**Table of crystals that contain lithium with computed elastic constant C11 and maximum zone-centre phonon frequency without LO shift**

Here we have 16 crystals that contain lithium. Their elastic constant C11 and maximum zone-centre phonon frequency without LO shift were computed with PBEsol, using the unnamed code.

| crystal | structure | C11 (GPa) | max. phonon at Γ, no LO shift (cm⁻¹) |
|---|---|---|---|
| LiNbO3 | R-3c | 281.2 | 872.0 |
| Li2WSnO6 | P4/m | 227.5 | 862.4 |
| Li2ZrWO6 | P4/m | 215.5 | 873.6 |
| LiCo2Sn | Heusler | 202.7 | 437.7 |
| Li2WPbO6 | P4/m | 189.8 | 865.5 |
| LiAg7 | Fm-3m | 128.9 | 290.6 |
| LiCuS | P4_2/mmc | 128.2 | 484.5 |
| LiAlCo4Se8 | F-43m | 118.1 | 364.3 |
| LiMgAs | P4/nmm | 111.0 | 420.9 |
| LiAsSe2 | R-3m | 110.3 | 277.8 |
| LiGaAu | half-Heusler | 70.6 | 332.8 |
| Li2HCl | R-3m | 68.2 | 745.0 |
| LiInAuSn | F-43m | 67.0 | 230.1 |
| CaLiGa | P-6m2 | 61.0 | 343.3 |
| Li3Bi | Fm-3m | 41.4 | 320.2 |
| LiMg | CsCl type | 36.5 | 323.4 |

If you compare crystals two at a time, the one with the higher maximum zone-centre phonon frequency without LO shift mostly also has the higher elastic constant C11. The tendency does not hold for Li2HCl and LiAg7. The maximum zone-centre phonon frequency without LO shift is 745.0 cm⁻¹ for Li2HCl and 290.6 cm⁻¹ for LiAg7, while the elastic constant C11 is 68.2 GPa and 128.9 GPa respectively, so the elastic constant C11 of Li2HCl is lower. For the maximum zone-centre phonon frequency without LO shift, the extremes are Li2ZrWO6 (873.6 cm⁻¹) and LiInAuSn (230.1 cm⁻¹). Averaged over the 4 crystals that contain oxygen, the maximum zone-centre phonon frequency without LO shift is 868.4 cm⁻¹, compared with 380.9 cm⁻¹ for the rest.